For 8 point defects in crystals that contain gallium, the table gives the change in volume per atom and substitution energy as SevenNet-0+D3(BJ) calculations in SevenNet yield them.

| crystal | crystal structure | defect | change in volume (%) | substitution energy (eV) |
|---|---|---|---|---|
| Al5GaN6 | P31m | C-doped, cell of 36 atoms | 0.76 | 3.8 |
| GaAs | zinc blende | Cu-doped, cell of 32 atoms | -0.51 | 1.3 |
| Al2Ga3As5 | R3m | Ti-doped, cell of 30 atoms | -0.05 | 0.3 |
| GaIn3TeSe3 | P3m1 | S-doped, cell of 32 atoms | -0.88 | -0.2 |
| Al4Ga4Sb5As3 | Cm | P-doped, cell of 32 atoms | -2.52 | -0.7 |
| GaAlN2 | P3m1 | O-doped, cell of 36 atoms | 0.96 | -1.7 |
| Al2Ga3InN6 | Cm | O-doped, cell of 24 atoms | 1.13 | -1.9 |
| AlGaIn2N4 | I-4 | Ti-doped, cell of 32 atoms | -1.61 | -3.2 |

P-doped Al4Ga4Sb5As3 has the smallest change in volume per atom of the set and O-doped Al2Ga3InN6 the largest, with -2.52 % and 1.13 %. The substitution energy and the change in volume per atom show no clear relation in this table. Of the crystals in the table, 4 contain nitrogen. Their mean change in volume per atom is 0.31 %, against -0.99 % for the remainder.